The mean nearest-neighbour distance and lattice parameter c of crystals of space group P312 that contain aluminium from calculation

All values in the table were calculated with PBE in CP2K and give the mean nearest-neighbour distance and lattice parameter c of 6 crystals of space group P312 that contain aluminium.

| crystal | mean nearest-neighbour distance (Å) | c (Å) |
|---|---|---|
| NbAl10Mo | 2.7688 | 8.9620 |
| Al10WMo | 2.7514 | 8.8765 |
| TaNbAl10 | 2.8026 | 9.0235 |
| TaAl10W | 2.7696 | 8.9662 |
| TiNbAl10 | 2.8091 | 9.0677 |
| NbAl10W | 2.7685 | 8.9617 |

Among these crystals, TiNbAl10 has the largest lattice parameter c, at 9.0677 Å, and Al10WMo the smallest lattice parameter c, at 8.8765 Å. Without exception, the crystals follow the same sequence in mean nearest-neighbour distance as in lattice parameter c.